## Calculated values for films with (100) faces that contain platinum: surface energy and work function

Collected below are the surface energy and work function of 13 films with (100) faces that contain platinum, obtained from PBE calculations carried out with the unnamed code.

```
crystal,crystal structure,film,surface energy (J/m²),work function (eV)
Pt3W(100),I4/mmm,7.8 Å,2.217,5.37
Hf4CdPt(100),C2/m,17.3 Å,2.530,4.16
Pt2Si(100),I4/mmm,9.9 Å,1.512,5.20
Fe3Co2Pt(100),P2/m,12.6 Å,1.752,4.87
Al2GaPtRu2(100),Cmmm,4.2 Å,1.991,4.81
NiPtSi2(100),Pmn2_1,3.5 Å,1.544,4.56
Ni3Pt(100),C2/m,8.5 Å,1.773,5.22
Cu5Pt(100),C2/m,12.9 Å,1.316,4.89
Al2Pt(100),I4/mcm,9.1 Å,1.355,4.33
NiPt(100),C2/m,8.7 Å,1.658,5.41
GaIn5Pt3(100),I-4m2,9.1 Å,0.775,4.29
VCrPt4(100),C2/m,8.4 Å,1.979,4.99
Al6CuPt2(100),I4/mmm,6.2 Å,1.325,4.49
```

At the upper end of the surface energy values stands Hf4CdPt(100) with 2.530 J/m². The lower end is held by GaIn5Pt3(100), with 0.775 J/m². Ordering the crystals by surface energy does not bring any clear order into their values of work function.